# Point defects in crystals that contain silicon compared by density of states near the Fermi level and substitution energy

The table below lists 8 point defects in crystals that contain silicon with their density of states near the Fermi level and substitution energy, all calculated with r2SCAN in GPAW.

```
crystal    crystal structure                      defect  DOS within 0.4 eV of the Fermi level (states/eV per atom)  substitution energy (eV)
Ti3TaSi4                Pmmm   W-doped, cell of 32 atoms                                                        0.5                      1.13
YRh2Si2               I4/mmm  Au-doped, cell of 25 atoms                                                        0.4                      1.89
CaPtSi3                 I4mm  Ba-doped, cell of 25 atoms                                                        0.3                      0.44
PtSi                    Pnma  Fe-doped, cell of 32 atoms                                                        0.2                      0.71
Co3NiSi8               Pm-3m  As-doped, cell of 24 atoms                                                        0.2                      0.81
Si2GeSnC2              I-4m2  Ga-doped, cell of 30 atoms                                                        0.2                      0.53
SiGe2C                 P-4m2   P-doped, cell of 32 atoms                                                        0.1                      0.22
Si2GeC                  Pmm2   O-doped, cell of 32 atoms                                                        0.1                     -3.28
```

- Among the 3 crystals that contain germanium, the mean density of states near the Fermi level comes to 0.1 states/eV per atom. The other crystals reach a mean of 0.3 states/eV per atom.
- On the whole, the density of states near the Fermi level goes up with the substitution energy: where the substitution energy is higher, the density of states near the Fermi level is mostly higher too.
- One exception is Fe-doped PtSi compared with Ba-doped CaPtSi3: Fe-doped PtSi has the higher substitution energy of the two (0.71 eV against 0.44 eV), yet its density of states near the Fermi level is lower (0.2 states/eV per atom against 0.3 states/eV per atom).

The defects are neutral, and their energies are for atoms exchanged with the pure elements.